The values of minimum direct gaps shown here for 10 crystals that contain molybdenum were obtained from calculations with PBE, run in CP2K. The calculations start from structures that had previously been relaxed with PBE+D3(BJ). The mean atomic mass depends only on the formula of a crystal and is therefore not part of the calculated results.

| crystal | mean atomic mass (u) | minimum direct gap (eV) |
|---|---|---|
| Mo2Se3S (P-3m1) | 76.81 | 0.84 |
| WMoTe4 (C2/m) | 131.70 | 0.91 |
| W3MoS8 (Pmm2) | 75.33 | 1.48 |
| MoAsF (R3m) | 63.29 | 1.33 |
| Ta2Mo2O11 (R-3m) | 48.65 | 2.60 |
| MoS2 (R3m) | 53.36 | 1.81 |
| W3MoSe8 (Pmm2) | 106.60 | 1.07 |
| W2MoS6 (Cm) | 72.89 | 1.32 |
| MoTeS (P6_3mc) | 85.20 | 1.34 |
| ZrMoTeO8 (P3m1) | 40.25 | 3.34 |

There is a general tendency for a larger minimum direct gap to go with a lower mean atomic mass. The comparison of W3MoS8 with MoAsF runs against the tendency: the minimum direct gap of W3MoS8 is larger (1.48 eV against 1.33 eV), whereas its mean atomic mass is higher (75.33 u against 63.29 u). The same kind of deviation appears for W3MoSe8 and Mo2Se3S. With 1.07 eV, W3MoSe8 has the larger minimum direct gap of the two (against 0.84 eV for Mo2Se3S), and yet its mean atomic mass of 106.60 u is higher than the value of 76.81 u for Mo2Se3S.